Calculated elastic constant C11, volume per atom and bulk modulus for 8 crystals of space group R3m follow. Method: PET-MAD-S 1.6, program: UPET.

```
crystal,C11 (GPa),volume per atom (Å³),bulk modulus (GPa)
Zr3HfCN3,390.3,12.29,205.2
BePbAs2,105.4,23.76,57.0
SiGe2Pb,92.5,26.46,55.0
GaIn6As5P2,100.4,26.85,59.0
Al2GaB2P5,183.6,16.83,99.9
AlIn3Sb2As2,85.3,30.06,50.6
TaMoC2,295.4,13.37,225.6
Zn4CdTe2S3,93.1,24.18,58.3
```

Volume per atom ranges from 12.29 Å³ for Zr3HfCN3 to 30.06 Å³ for AlIn3Sb2As2. Elastic constant C11 and volume per atom tend to move in opposite directions: where elastic constant C11 is higher, volume per atom is usually smaller. GaIn6As5P2 and SiGe2Pb break the pattern. Elastic constant C11: 100.4 GPa for GaIn6As5P2, 92.5 GPa for SiGe2Pb. Volume per atom: 26.85 Å³ for GaIn6As5P2, 26.46 Å³ for SiGe2Pb, so the volume per atom of GaIn6As5P2 is larger. Mean volume per atom: 26.89 Å³ for the 3 crystals that contain arsenic, 18.63 Å³ for the rest.